Below are 16 crystals that contain scandium. Their band gap and mean nearest-neighbour distance come from calculations with r2SCAN in VASP 6.6.1.

| crystal | band gap (eV) | mean nearest-neighbour distance (Å) |
|---|---|---|
| ScAl2 (P6/mmm) | 0.00 | 2.72 |
| YScAl4N6 (Pm) | 1.85 | 1.97 |
| YSc2AlN4 (P2/m) | 0.69 | 2.22 |
| Sc3AlN4 (P2/c) | 0.75 | 2.16 |
| Sc8TeSe7 (C2/m) | 0.00 | 2.71 |
| Sc6AlGa2InN10 (Amm2) | 0.74 | 2.15 |
| ScZn2PN4 (I-4) | 2.57 | 1.81 |
| ScBSb2 (P3m1) | 0.00 | 2.42 |
| LaSc3S6 (Imm2) | 1.38 | 2.56 |
| Li2ScSbS4 (C2/m) | 1.32 | 2.63 |
| ScAl4Ga2InP8 (Pm) | 1.39 | 2.38 |
| Sc5BN6 (P3m1) | 1.72 | 1.97 |
| LaSc2AlN4 (P2/m) | 0.69 | 2.20 |
| LuScO3 (P3m1) | 4.17 | 2.15 |
| Sc3Zn2InO8 (R-3m) | 3.52 | 2.05 |
| Sc2AlGaO6 (P-6m2) | 3.79 | 1.94 |

There is a trend in the table. Crystals with a larger mean nearest-neighbour distance tend to have a smaller band gap. LaSc3S6 and LaSc2AlN4 go against this trend. The mean nearest-neighbour distance of LaSc3S6 is larger (2.56 Å against 2.20 Å). But its band gap is larger (1.38 eV against 0.69 eV).